## Calculated surface energy, work function and mean nearest-neighbour distance of films that contain copper

This page gives calculated surface energy, work function and mean nearest-neighbour distance for 19 films that contain copper. The calculations were done in GPAW at the PBEsol level.

```json
[
  {"crystal": "AlCu(010)", "crystal structure": "P2_1/m", "film": "4.1 Å", "surface energy (J/m²)": 1.554, "work function (eV)": 4.314, "mean nearest-neighbour distance (Å)": 2.4328},
  {"crystal": "ZnCu6(100)", "crystal structure": "C2/m", "film": "10.3 Å", "surface energy (J/m²)": 1.827, "work function (eV)": 4.564, "mean nearest-neighbour distance (Å)": 2.4944},
  {"crystal": "InCuO2(10-10)", "crystal structure": "R-3m", "film": "3.8 Å", "surface energy (J/m²)": 1.194, "work function (eV)": 5.062, "mean nearest-neighbour distance (Å)": 1.9109},
  {"crystal": "CuIr(110)", "crystal structure": "P4/mmm", "film": "15.0 Å", "surface energy (J/m²)": 2.491, "work function (eV)": 5.290, "mean nearest-neighbour distance (Å)": 2.5997},
  {"crystal": "AlInCu(110)", "crystal structure": "Fmmm", "film": "6.6 Å", "surface energy (J/m²)": 0.969, "work function (eV)": 4.259, "mean nearest-neighbour distance (Å)": 2.5697},
  {"crystal": "ScCu(010)", "crystal structure": "Cmcm", "film": "19.8 Å", "surface energy (J/m²)": 1.298, "work function (eV)": 3.518, "mean nearest-neighbour distance (Å)": 2.6465},
  {"crystal": "NiCu(110)", "crystal structure": "P4/mmm", "film": "14.0 Å", "surface energy (J/m²)": 2.266, "work function (eV)": 4.993, "mean nearest-neighbour distance (Å)": 2.4505},
  {"crystal": "Cu3Ag(111)", "crystal structure": "Cu3Au type", "film": "8.6 Å", "surface energy (J/m²)": 1.352, "work function (eV)": 4.838, "mean nearest-neighbour distance (Å)": 2.5663},
  {"crystal": "Al4CuRu(101)", "crystal structure": "P4/mmm", "film": "10.0 Å", "surface energy (J/m²)": 1.337, "work function (eV)": 4.323, "mean nearest-neighbour distance (Å)": 2.4659},
  {"crystal": "MgAl2Cu(010)", "crystal structure": "Cmcm", "film": "9.2 Å", "surface energy (J/m²)": 1.153, "work function (eV)": 3.705, "mean nearest-neighbour distance (Å)": 2.5347},
  {"crystal": "Ce2ZnCu3(010)", "crystal structure": "Cm", "film": "4.4 Å", "surface energy (J/m²)": 1.410, "work function (eV)": 3.542, "mean nearest-neighbour distance (Å)": 2.4850},
  {"crystal": "Al4CuAu(100)", "crystal structure": "I422", "film": "9.2 Å", "surface energy (J/m²)": 1.291, "work function (eV)": 4.207, "mean nearest-neighbour distance (Å)": 2.5099},
  {"crystal": "CeCu2Si2(100)", "crystal structure": "I4/mmm", "film": "6.0 Å", "surface energy (J/m²)": 1.841, "work function (eV)": 4.035, "mean nearest-neighbour distance (Å)": 2.4813},
  {"crystal": "NiCu2(001)", "crystal structure": "I4/mmm", "film": "21.1 Å", "surface energy (J/m²)": 1.819, "work function (eV)": 4.772, "mean nearest-neighbour distance (Å)": 2.4729},
  {"crystal": "TiCu(11-20)", "crystal structure": "WC type", "film": "5.3 Å", "surface energy (J/m²)": 1.777, "work function (eV)": 3.349, "mean nearest-neighbour distance (Å)": 2.4632},
  {"crystal": "CuP2(001)", "crystal structure": "P2_1/c", "film": "10.3 Å", "surface energy (J/m²)": 1.335, "work function (eV)": 5.266, "mean nearest-neighbour distance (Å)": 2.2147},
  {"crystal": "CoCu3(110)", "crystal structure": "P4/mmm", "film": "5.2 Å", "surface energy (J/m²)": 2.037, "work function (eV)": 4.681, "mean nearest-neighbour distance (Å)": 2.4482},
  {"crystal": "CrCuS2(11-20)", "crystal structure": "R3m", "film": "3.5 Å", "surface energy (J/m²)": 0.563, "work function (eV)": 4.811, "mean nearest-neighbour distance (Å)": 2.2213},
  {"crystal": "Al6Cu(100)", "crystal structure": "C2/m", "film": "5.6 Å", "surface energy (J/m²)": 1.102, "work function (eV)": 4.309, "mean nearest-neighbour distance (Å)": 2.7049}
]
```

The surface energy and the work function show no obvious trend against each other in this set. Compare Al4CuRu(101) and CuP2(001). Their surface energies are close, 1.337 J/m² and 1.335 J/m², while their work functions are clearly apart, 4.323 eV and 5.266 eV.